## Calculated maximum gap near the Fermi level and defect formation energy for point defects in crystals that contain potassium

The table contains 7 point defects in crystals that contain potassium together with their maximum gap near the Fermi level and defect formation energy, which were calculated with PBEsol in Quantum ESPRESSO 7.5.

```
crystal,crystal structure,defect,max. gap near the Fermi level (eV),defect formation energy (eV)
CsKHCl,P4mm,"H vacancy, cell of 31 atoms",2.0,0.797
KInTe2,I4/mcm,"Te vacancy, cell of 31 atoms",0.8,1.768
KCuO,I4/mmm,"Cu interstitial, cell of 37 atoms",0.5,2.100
K2Sn2O3,I2_13,"K vacancy, cell of 27 atoms",1.2,2.626
KH,rock salt,"K interstitial, cell of 33 atoms",3.2,3.158
CsKCl2,Cmcm,"Cl vacancy (7-fold site), cell of 31 atoms",4.0,4.272
CsKF2,P4/mmm,"Cs vacancy, cell of 31 atoms",5.3,5.354
```

Crystals with a higher defect formation energy tended to have a larger maximum gap near the Fermi level as well. The trend was broken by the Cu interstitial in KCuO and the H vacancy in CsKHCl: although the defect formation energy of the Cu interstitial in KCuO (2.100 eV) was higher than that of the H vacancy in CsKHCl (0.797 eV), its maximum gap near the Fermi level (0.5 eV) was smaller than that of the H vacancy in CsKHCl (2.0 eV). The highest defect formation energy in the table was found for the Cs vacancy in CsKF2, at 5.354 eV, while the lowest defect formation energy was that of the H vacancy in CsKHCl, at 0.797 eV. The defect energies were for neutral defects, with atoms exchanged with the pure elements.